Calculated bulk modulus, Poisson's ratio and Debye temperature of crystals of space group Imma that contain cobalt

This page collects calculated bulk modulus, Poisson's ratio and Debye temperature for 6 crystals of space group Imma that contain cobalt. The calculations were carried out in MACE 0.3.16 at the MACE-MPA-0 level. Mean atomic masses are taken from the formulas and are not results of the calculations.

```
crystal,bulk modulus (GPa),mean atomic mass (u),Poisson's ratio,elastic Debye temperature (K)
AlCoGe,127,52.8,0.3655,343
YCoCu,101,70.5,0.3511,284
AlCoCu,153,49.8,0.3347,422
ScCoPd,115,70.1,0.3302,325
MnFe2Co,162,56.4,0.2837,467
FeCoB2,261,34.1,0.2522,770
```

The Poisson's ratio of AlCoGe, 0.3655, is the highest value in the table. At the other end, 0.2522 is obtained for FeCoB2. When the crystals are compared by Poisson's ratio, those with the higher values are mostly found to have a lower Debye temperature. AlCoGe and YCoCu go against this. Although the Poisson's ratio of AlCoGe (0.3655) is higher than that of YCoCu (0.3511), a higher Debye temperature is obtained for AlCoGe: 343 K against 284 K.